Calculated change in volume per atom, substitution energy and distance to the site's neighbours of point defects in crystals that contain antimony

We calculated the change in volume per atom, substitution energy and distance to the site's neighbours of 18 point defects in crystals that contain antimony with MACE-MPA-0, using MACE 0.3.16, and list them in the following table.

```
crystal      crystal structure                      defect  change in volume (%)  substitution energy (eV)  mean distance to neighbours (Å)
ZnSb2O4               P4_2/mbc  Al-doped, cell of 28 atoms                  −1.2                     −3.57                             1.96
AlB2Sb2As                 P3m1  Sn-doped, cell of 24 atoms                   0.1                      0.36                             2.37
AlGa3Sb2As2              P-4m2  Be-doped, cell of 32 atoms                  −1.6                      0.50                             2.47
NbFeSb            half-Heusler  Ti-doped, cell of 24 atoms                   0.0                     −0.52                             2.57
Al4SbAs2P                 Pmm2  Se-doped, cell of 32 atoms                   0.6                      0.05                             2.57
NiSbSe                   P2_13  Cr-doped, cell of 24 atoms                   1.8                      0.71                             2.59
GaInSbAs                  Pmm2  Zn-doped, cell of 32 atoms                  −0.4                      0.08                             2.59
TaRuSb            half-Heusler  Co-doped, cell of 24 atoms                  −1.1                      0.57                             2.62
KAg2SbS4                 I-42m  Cd-doped, cell of 32 atoms                   1.0                     −0.62                             2.62
In4SbAsP2                  R3m  Ge-doped, cell of 32 atoms                  −0.2                      1.05                             2.65
Al2SbAs                   P3m1  Sn-doped, cell of 36 atoms                   1.8                      1.42                             2.68
Al2GaInSb4                  Cm  Zn-doped, cell of 32 atoms                   0.0                      0.13                             2.69
AlGaSbAs                  Pmm2  Hg-doped, cell of 32 atoms                   1.3                      0.89                             2.73
AuSb2                     Pa-3  Pd-doped, cell of 24 atoms                  −1.1                     −0.78                             2.74
Ga4In2Sb3P3               Pmm2  Cd-doped, cell of 24 atoms                  −0.6                      0.17                             2.74
Mo3Sb7                   Im-3m  Ge-doped, cell of 40 atoms                  −0.6                      0.13                             2.87
AgSbTe2                   R-3m  Mg-doped, cell of 28 atoms                   1.1                     −1.15                             2.98
SbAsTe2Se                   C2   I-doped, cell of 30 atoms                   5.7                     −0.01                             3.40
```

Knowing the substitution energy of a crystal here says little about its change in volume per atom.

Defect energies are for neutral defects, with atoms exchanged with the pure elements.